## Crystals of space group P3m1 compared by net spin moment per atom and volume per atom

Using VASP with PBE, net spin moment per atom and volume per atom were calculated for 7 crystals of space group P3m1. The table gives the results.

```json
[
  {"crystal": "Co7Ir3", "net moment per atom (μB)": 1.27, "volume per atom (Å³)": 12.3},
  {"crystal": "Ta2NbAlCo8", "net moment per atom (μB)": 0.25, "volume per atom (Å³)": 12.4},
  {"crystal": "CdCo3O4", "net moment per atom (μB)": 1.12, "volume per atom (Å³)": 12.9},
  {"crystal": "AlGaFeF9", "net moment per atom (μB)": 0.42, "volume per atom (Å³)": 13.6},
  {"crystal": "NdYO3", "net moment per atom (μB)": 0.60, "volume per atom (Å³)": 14.6},
  {"crystal": "BaSrVSnO6", "net moment per atom (μB)": 0.10, "volume per atom (Å³)": 15.7},
  {"crystal": "In2CoSn", "net moment per atom (μB)": 0.19, "volume per atom (Å³)": 22.3}
]
```

The volume per atom ranges from 12.3 Å³ for Co7Ir3 to 22.3 Å³ for In2CoSn. Broadly, where the net spin moment per atom is larger, the volume per atom is smaller. NdYO3 and Ta2NbAlCo8 go against this: NdYO3 has the larger net spin moment per atom (0.60 μB against 0.25 μB), yet its volume per atom is larger, 14.6 Å³ against 12.4 Å³.